# Computed data for films that contain oxygen: mean nearest-neighbour distance and ionisation energy

All values in the table were calculated with revPBE in SIESTA and give the mean nearest-neighbour distance and ionisation energy of 12 films that contain oxygen.

| crystal | crystal structure | film | mean nearest-neighbour distance (Å) | ionisation energy (eV) |
|---|---|---|---|---|
| NaBiO2(001) | C2/c | 7.2 Å | 2.281 | 3.955 |
| Ag6SeO2(111) | – | 8 Å, Se at the surface | 2.185 | 5.237 |
| Ag6SO2(111) | – | 8 Å, S at the surface | 2.168 | 5.393 |
| Ag2O(111) | – | 8 Å, O at the surface | 2.115 | 5.224 |
| In2O3(0001) | R-3c | 4.9 Å | 2.081 | 5.617 |
| HfO2(100) | P4_2/nmc | 7.2 Å | 2.028 | 5.798 |
| TiSnO4(010) | – | 10 Å, O at the surface | 1.992 | 6.983 |
| YTaO4(100) | I-4m2 | 6.0 Å | 1.989 | 5.235 |
| Ta2O5(010) | Pmmn | 6.6 Å | 1.943 | 5.200 |
| TiO2(001) | rutile | 4.4 Å | 1.889 | 5.090 |
| Nb2O5(100) | C2/m | 12.9 Å | 1.873 | 5.525 |
| HfGeO4(10-10) | P6_3mc | 5.2 Å | 1.809 | 5.434 |

TiSnO4(010) has the highest ionisation energy in the table (6.983 eV), and NaBiO2(001) has the lowest ionisation energy (3.955 eV). Across the table, the mean nearest-neighbour distance gives no clear indication of the ionisation energy. TiSnO4(010) and YTaO4(100) have nearly the same mean nearest-neighbour distance (1.992 Å and 1.989 Å) but clearly different values of ionisation energy (6.983 eV and 5.235 eV).